The ionisation energy, band gap and electron affinity of films that contain zinc

This section turns to 13 films that contain zinc, whose ionisation energy, band gap and electron affinity were computed with PBE as implemented in VASP 6.6.1 and are listed in the table that follows.

```
crystal,crystal structure,film,ionisation energy (eV),band gap (eV),electron affinity (eV)
Zn4CdTe5(100),I-4m2,4.4 Å,5.320,2.092,3.2
MgZn3O4(11-20),P3m1,4.9 Å,5.839,1.856,4.0
ZnCd2S3(11-20),P3m1,8.1 Å,6.032,1.854,4.2
MgZn2O3(010),Imm2,9.8 Å,6.122,1.720,4.4
Zn3Te2S(010),Cm,6.3 Å,5.258,1.607,3.7
Zn5TeSe4(100),I-4m2,8.3 Å,5.383,1.537,3.8
ZnHg2Se2S(010),Cm,4.2 Å,5.606,1.480,4.1
MgZnO2(001),I4_1/amd,4.3 Å,4.631,1.181,3.5
Mg2ZnCdO4(11-20),R3m,6.2 Å,5.219,1.164,4.1
YZnAsO(100),P4/nmm,4.0 Å,4.237,1.019,3.2
BaZnPF(100),P4/nmm,6.3 Å,3.718,0.829,2.9
Sr2MgZnP2F2(100),–,"8 Å, Mg at the surface",3.532,0.778,2.8
Zn3CdO4(10-10),–,"11 Å, Cd at the surface",5.001,0.370,4.6
```

There is a general tendency for the ionisation energy to increase along with the band gap: a larger band gap usually goes together with a higher ionisation energy. An exception can be seen in Zn4CdTe5(100) compared with MgZn2O3(010), since Zn4CdTe5(100) has a larger band gap (2.092 eV as opposed to 1.720 eV) but a lower ionisation energy (5.320 eV as opposed to 6.122 eV).